**Table of change in volume per atom, distance to the site's neighbours and maximum gap near the Fermi level for zinc-doped crystals that contain oxygen**

The change in volume per atom, distance to the site's neighbours and maximum gap near the Fermi level shown here for 15 zinc-doped crystals that contain oxygen are calculated values. VASP 6.6.1 was used, with PBEsol as the method.

```json
[
  {"crystal": "AlFeBi2O6", "crystal structure": "R3", "defect": "Zn-doped, cell of 40 atoms", "change in volume (%)": -0.5, "mean distance to neighbours (Å)": 2.106, "max. gap near the Fermi level (eV)": 0.4},
  {"crystal": "Ba3TiFe2O9", "crystal structure": "P-3m1", "defect": "Zn-doped, cell of 30 atoms", "change in volume (%)": 1.2, "mean distance to neighbours (Å)": 2.081, "max. gap near the Fermi level (eV)": 0.5},
  {"crystal": "In2O3", "crystal structure": "R-3c", "defect": "Zn-doped, cell of 30 atoms", "change in volume (%)": -1.4, "mean distance to neighbours (Å)": 2.121, "max. gap near the Fermi level (eV)": 1.0},
  {"crystal": "GaInO3", "crystal structure": "R32", "defect": "Zn-doped, cell of 40 atoms", "change in volume (%)": -1.1, "mean distance to neighbours (Å)": 2.137, "max. gap near the Fermi level (eV)": 1.6},
  {"crystal": "MgCdSn2O6", "crystal structure": "R3", "defect": "Zn-doped, cell of 40 atoms", "change in volume (%)": -1.4, "mean distance to neighbours (Å)": 2.237, "max. gap near the Fermi level (eV)": 1.8},
  {"crystal": "MgGa2O4", "crystal structure": "Imma", "defect": "Zn-doped, cell of 28 atoms", "change in volume (%)": 0.6, "mean distance to neighbours (Å)": 2.056, "max. gap near the Fermi level (eV)": 2.3},
  {"crystal": "Li2ZrTeO6", "crystal structure": "R3", "defect": "Zn-doped, cell of 40 atoms", "change in volume (%)": 1.7, "mean distance to neighbours (Å)": 1.989, "max. gap near the Fermi level (eV)": 2.5},
  {"crystal": "AlGa2InO6", "crystal structure": "R3", "defect": "Zn-doped, cell of 40 atoms", "change in volume (%)": -1.1, "mean distance to neighbours (Å)": 2.126, "max. gap near the Fermi level (eV)": 2.7},
  {"crystal": "ScAl2InO6", "crystal structure": "P-3m1", "defect": "Zn-doped, cell of 30 atoms", "change in volume (%)": 1.7, "mean distance to neighbours (Å)": 2.005, "max. gap near the Fermi level (eV)": 2.8},
  {"crystal": "Sc2CdO4", "crystal structure": "R3m", "defect": "Zn-doped, cell of 28 atoms", "change in volume (%)": -2.7, "mean distance to neighbours (Å)": 2.017, "max. gap near the Fermi level (eV)": 3.0},
  {"crystal": "Li7NbO6", "crystal structure": "R3", "defect": "Zn-doped, cell of 28 atoms", "change in volume (%)": 1.7, "mean distance to neighbours (Å)": 2.101, "max. gap near the Fermi level (eV)": 3.5},
  {"crystal": "Cs2CdSe2O6", "crystal structure": "R-3m", "defect": "Zn-doped, cell of 44 atoms", "change in volume (%)": -1.8, "mean distance to neighbours (Å)": 2.175, "max. gap near the Fermi level (eV)": 3.8},
  {"crystal": "Al2SiO5", "crystal structure": "Pnnm", "defect": "Zn-doped, cell of 32 atoms", "change in volume (%)": 1.6, "mean distance to neighbours (Å)": 2.055, "max. gap near the Fermi level (eV)": 4.5},
  {"crystal": "CaMgSi2O6", "crystal structure": "C2/c", "defect": "Zn-doped, cell of 40 atoms", "change in volume (%)": 0.2, "mean distance to neighbours (Å)": 2.100, "max. gap near the Fermi level (eV)": 4.7},
  {"crystal": "KBe2BO3F2", "crystal structure": "R32", "defect": "Zn-doped, cell of 36 atoms", "change in volume (%)": 2.5, "mean distance to neighbours (Å)": 1.830, "max. gap near the Fermi level (eV)": 5.2}
]
```

In general, the change in volume per atom is smaller where the distance to the site's neighbours is larger. Zn-doped AlFeBi2O6 and Zn-doped Sc2CdO4 go against this. Although the distance to the site's neighbours of Zn-doped AlFeBi2O6 (2.106 Å) is larger than that of Zn-doped Sc2CdO4 (2.017 Å), a larger change in volume per atom is obtained for Zn-doped AlFeBi2O6: −0.5 % against −2.7 %. The distance to the site's neighbours of Zn-doped ScAl2InO6, 2.005 Å, is close to that of Zn-doped Sc2CdO4, 2.017 Å. The change in volume per atom, however, is 1.7 % for Zn-doped ScAl2InO6 and −2.7 % for Zn-doped Sc2CdO4.